## Table of minimum direct gaps: crystals that contain titanium

For 9 crystals that contain titanium, the table shows minimum direct gaps. These are results of r2SCAN calculations run in Quantum ESPRESSO. The structures used here were relaxed in advance at the PBEsol level. Unlike the other columns, mean atomic mass follows from the formula alone.

```
crystal            mean atomic mass (u)  minimum direct gap (eV)
TiO2 (C2/m)                          27                    3.554
ZrTiO4 (Pc)                          34                    3.503
Sr2ZrTiO6 (P4mm)                     41                    2.875
Zr3TiS8 (Pmm2)                       48                    1.459
BaTiO3 (P4mm)                        47                    2.768
Li8TiO6 (P6_3cm)                     13                    4.787
Zr3TiO8 (I-42m)                      37                    4.120
Ba2ZrTiO6 (P4mm)                     51                    3.014
Ba2SrTi3O9 (Amm2)                    43                    2.880
```

The minimum direct gap ranges from 1.459 eV for Zr3TiS8 to 4.787 eV for Li8TiO6. Crystals with a higher mean atomic mass mostly have a smaller minimum direct gap. Not every pair follows the tendency. Ba2ZrTiO6 has a higher mean atomic mass than Sr2ZrTiO6 (51 u and 41 u), but its minimum direct gap is larger (3.014 eV and 2.875 eV).